This table covers 13 crystals of space group P4mm. Its columns give the net spin moments per atom. The numbers come from PBEsol calculations run in SIESTA. Before these calculations, the structures were relaxed. The method used for that step was PBE. Note the mean atomic mass in the table. It depends only on the formula and is not a calculation result.

| crystal | net moment per atom (μB) | mean atomic mass (u) |
|---|---|---|
| FeCoNi9Pt | 0.879 | 69.8 |
| Fe2Co3Ag3 | 1.351 | 76.5 |
| MnCoNiCu | 0.926 | 59.0 |
| Fe2Ag3Pd3 | 0.959 | 94.3 |
| Fe2CoNi | 1.853 | 57.3 |
| Mn2FeCo2Ni2Cu | 1.651 | 58.1 |
| Ti4CoNiCu2 | 0.124 | 54.5 |
| SrMn2Si2 | 0.888 | 50.7 |
| Al2CoPtRu2 | 0.379 | 85.0 |
| FeNi9PdPt | 0.774 | 73.8 |
| NbCr2RuC2 | 0.103 | 53.7 |
| AlCoCuPt | 0.279 | 86.1 |
| Mn2Fe2Ni5Pt | 1.600 | 71.0 |

Let us start with the net spin moment per atom. Fe2CoNi has the largest net spin moment per atom in the table, at 1.853 μB. NbCr2RuC2 has the smallest, at 0.103 μB. Next, compare the mean atomic mass with the net spin moment per atom. In this table, the two show no clear relation. The table contains 7 crystals that contain iron. For these, the mean net spin moment per atom comes to 1.295 μB. For all others it comes to 0.450 μB.